Below are calculated volume per atom, density and minimum direct gap for 7 crystals of space group P-6m2. The calculations used WC and ran in GPAW 26.7.0. Unlike the other values, the mean atomic mass is fixed by the formula alone.

| crystal | volume per atom (Å³) | density (g/cm³) | mean atomic mass (u) | minimum direct gap (eV) |
|---|---|---|---|---|
| ZrSiO4 | 23.3 | 2.175 | 30.55 | 5.1 |
| SnSiO4 | 22.5 | 2.597 | 35.13 | 2.8 |
| HfSiO4 | 23.3 | 3.213 | 45.10 | 5.0 |
| SiGe | 21.4 | 3.905 | 50.36 | 0.4 |
| LaScO3 | 18.3 | 4.202 | 46.37 | 2.0 |
| LaYO3 | 20.2 | 4.524 | 55.16 | 2.1 |
| LaLuO3 | 19.7 | 6.099 | 72.38 | 2.1 |

As a rule, the volume per atom goes down as the density goes up. It is a tendency, not a law. Not every crystal fits. HfSiO4 has a higher density than SnSiO4, 3.213 g/cm³ against 2.597 g/cm³. Yet its volume per atom is larger, 23.3 Å³ against 22.5 Å³.

The atoms of HfSiO4 take up more room than those of SnSiO4. Yet HfSiO4 is the denser of the two. The reason is mass. The atoms of HfSiO4 weigh 45.10 u on average, against 35.13 u for SnSiO4. On average, the volume per atom is 19.4 Å³ for the 3 crystals that contain lanthanum, and 22.6 Å³ for the others.